## Crystals that contain strontium: transverse speed of sound and Poisson's ratio

Here we have 9 crystals that contain strontium, and the table gives their transverse speed of sound and Poisson's ratio as we calculate them with PET-OMat-S in UPET.

| crystal | structure | transverse speed of sound (km/s) | Poisson's ratio |
|---|---|---|---|
| BaSr2Fe3O9 | P-3m1 | 3.81 | 0.23 |
| SrCa2As2 | P-3m1 | 2.46 | 0.26 |
| SrLiAl3P4 | P-43m | 2.24 | 0.40 |
| SrCaTi2O6 | Fm-3m | 4.87 | 0.24 |
| SrRuNO2 | P4/mmm | 3.55 | 0.30 |
| BaSrHf2O6 | Fm-3m | 3.58 | 0.24 |
| SrAlGaS4 | P4/nbm | 2.57 | 0.25 |
| Sr2MnFeO6 | P4/mmm | 4.00 | 0.22 |
| SrSi2 | I4_1/amd | 3.19 | 0.24 |

Of all these crystals, SrLiAl3P4 shows the lowest transverse speed of sound at 2.24 km/s, while SrCaTi2O6 reaches 4.87 km/s, the highest transverse speed of sound here. If we compare any two crystals, the one with the higher Poisson's ratio most often has the lower transverse speed of sound. SrCaTi2O6 breaks this: its Poisson's ratio is 0.24 against 0.23 for BaSr2Fe3O9, so it has the higher Poisson's ratio, yet its transverse speed of sound of 4.87 km/s is higher than the 3.81 km/s of BaSr2Fe3O9. SrRuNO2 and SrAlGaS4 break the pattern too: SrRuNO2 has the higher Poisson's ratio (0.30 against 0.25), yet its transverse speed of sound is higher, 3.55 km/s against 2.57 km/s. If we split the table, the 5 crystals that contain oxygen average 3.96 km/s in transverse speed of sound, while the rest average 2.62 km/s.